The table below holds mean nearest-neighbour distance and density of states near the Fermi level for 16 films with (001) faces. All values were calculated with PBEsol using SIESTA.

```
crystal,crystal structure,film,mean nearest-neighbour distance (Å),DOS within 0.2 eV of the Fermi level (states/eV per atom)
Ti3CN2(001),I4/mmm,19.1 Å,2.0927,0.341
Al(001),fcc,22.1 Å,2.8238,0.387
Sr2CrO4(001),I4/mmm,19.1 Å,2.0855,0.388
LaS(001),rock salt,5.8 Å,2.8909,0.431
NiGe(001),Pnma,11.5 Å,2.3420,0.467
Ni3Sb4(001),C2/m,5.2 Å,2.5667,0.470
AuSn4(001),Ccce,13.3 Å,2.8068,0.496
TiNiSi2(001),–,"10 Å, Ti at the surface",2.3542,0.663
Nb3Au2(001),I4/mmm,22.7 Å,2.8212,0.770
Ti2AlRu2Si(001),–,"7 Å, Al at the surface",2.4455,0.813
CrFeNiO3(001),–,"13 Å, Cr at the surface",2.0778,0.825
Cu2Rh(001),I4/mmm,10.9 Å,2.5328,1.075
VNi2(001),Immm,14.8 Å,2.4717,1.079
NiRuMo(001),C2/m,12.0 Å,2.5258,1.094
Pt(001),fcc,11.7 Å,2.7426,1.869
CsO2(001),I4/mmm,7.1 Å,1.8316,2.226
```

LaS(001) has the largest mean nearest-neighbour distance in the table, 2.8909 Å. CsO2(001) has the smallest, 1.8316 Å. No clear relation between mean nearest-neighbour distance and density of states near the Fermi level in this table.